Calculated density and mean nearest-neighbour distance of crystals that contain carbon

Using PBEsol calculations run in GPAW, the density and mean nearest-neighbour distance were determined for 10 crystals that contain carbon. The results are shown below.

| crystal | structure | density (g/cm³) | mean nearest-neighbour distance (Å) |
|---|---|---|---|
| Ti2CO6 | C222 | 2.491 | 1.57 |
| Si2SnCO8 | P-4m2 | 2.511 | 1.54 |
| BaMgC2O6 | R-3m | 3.872 | 1.53 |
| Ti4SiC | Imma | 4.217 | 2.18 |
| TaV2SiC2 | P3m1 | 8.268 | 2.15 |
| TaBC2 | P6_3mc | 8.710 | 1.77 |
| SiPb2C | Cm | 8.843 | 2.23 |
| NbRu4MoC6 | P-6m2 | 9.250 | 2.14 |
| HfTaMoC3 | P-3m1 | 12.257 | 2.21 |
| Hf4CN2 | I4/mmm | 13.377 | 2.23 |

On the whole, the density follows the mean nearest-neighbour distance, with crystals of larger mean nearest-neighbour distance mostly showing a higher density. The trend does not hold for every pair. For Ti2CO6 the mean nearest-neighbour distance is 1.57 Å, larger than the 1.53 Å of BaMgC2O6, but the density of Ti2CO6 is 2.491 g/cm³, which is lower than the 3.872 g/cm³ found for BaMgC2O6.